Results for crystals that contain aluminium: elastic constant C44, minimum optical phonon frequency and transverse speed of sound

The table covers 19 crystals that contain aluminium. Their elastic constant C44, minimum optical phonon frequency and transverse speed of sound were obtained from calculations with PET-OMAD-S in UPET.

| crystal | structure | C44 (GPa) | min. optical phonon at Γ (cm⁻¹) | transverse speed of sound (km/s) |
|---|---|---|---|---|
| Al3Cu3Ir2 | P3m1 | 18.72 | 25 | 1.705 |
| YAlAg2 | Heusler | 19.84 | 90 | 1.517 |
| AlIn4Sb4As | R3m | 20.50 | 28 | 2.076 |
| AlIn4BAs6 | P3m1 | 23.44 | 28 | 2.154 |
| SrAl2Ag2 | I4/mmm | 25.24 | 64 | 2.010 |
| Al2HgTe4 | I-4 | 25.82 | 40 | 1.744 |
| Al3GaSb2As2 | R3m | 27.77 | 43 | 2.644 |
| AlIn2Sb2P | I-4m2 | 32.34 | 49 | 2.223 |
| Al2Ga3InP6 | P3m1 | 33.40 | 41 | 3.263 |
| GaAlSb2 | R-3m | 41.12 | 69 | 1.764 |
| Al2CdSe4 | spinel | 41.15 | 70 | 2.296 |
| LuYAl6 | P4/mmm | 61.88 | 113 | 3.441 |
| Sc3AlO | Pm-3m | 70.15 | 230 | 4.330 |
| Zr5Al2C3 | R-3m | 84.16 | 57 | 3.851 |
| Al3Ni2 | P-3m1 | 88.10 | 200 | 4.236 |
| Ta6AlSnC4 | P-6m2 | 102.18 | 39 | 2.639 |
| ZrNb3Al2C2 | P3m1 | 117.23 | 77 | 4.020 |
| Al2RhIr | P4/mmm | 121.58 | 123 | 3.131 |
| YSc2AlN4 | R3m | 121.78 | 118 | 5.105 |

Crystals with a higher transverse speed of sound tend to have a higher elastic constant C44 as well. The trend does not hold for Sc3AlO compared with Al2RhIr. With a transverse speed of sound of 4.330 km/s against 3.131 km/s, Sc3AlO still has the lower elastic constant C44, 70.15 GPa against 121.58 GPa. Likewise, LuYAl6 has a higher transverse speed of sound than Ta6AlSnC4 (3.441 km/s vs. 2.639 km/s) but the lower elastic constant C44 of the two (61.88 GPa vs. 102.18 GPa).